The table lists the substitution energy and density of states near the Fermi level of 10 point defects in crystals that contain carbon, all calculated with PBE in Quantum ESPRESSO.

| crystal | crystal structure | defect | substitution energy (eV) | DOS within 0.4 eV of the Fermi level (states/eV per atom) |
|---|---|---|---|---|
| Ti4C3N | R-3m | Cl-doped, cell of 32 atoms | 3.3 | 0.27 |
| Si2GeC | Cm | Bi-doped, cell of 32 atoms | 1.9 | 0.16 |
| LiC6 | P6/mmm | N-doped, cell of 28 atoms | 1.5 | 0.16 |
| ZrHfCN | R3m | P-doped, cell of 28 atoms | 1.1 | 0.25 |
| Ti3SiC2 | P6_3/mmc | In-doped, cell of 48 atoms | 0.9 | 0.31 |
| YCI | – | Sc-doped, sheet, cell of 24 atoms | 0.5 | 0.27 |
| Ta3CN2 | P-6m2 | V-doped, cell of 24 atoms | 0.4 | 0.41 |
| NbSiC2 | R3m | P-doped, cell of 28 atoms | 0.3 | 0.41 |
| NbW2CN2 | P3m1 | Ta-doped, cell of 24 atoms | 0.0 | 0.29 |
| HfTi3CN3 | P4/mmm | F-doped, cell of 32 atoms | −1.6 | 0.37 |

In general, a higher density of states near the Fermi level goes with a lower substitution energy in this table. An exception is Cl-doped Ti4C3N against N-doped LiC6: Cl-doped Ti4C3N has the higher density of states near the Fermi level of the two (0.27 states/eV per atom against 0.16 states/eV per atom), yet its substitution energy of 3.3 eV is higher than that of N-doped LiC6 (1.5 eV).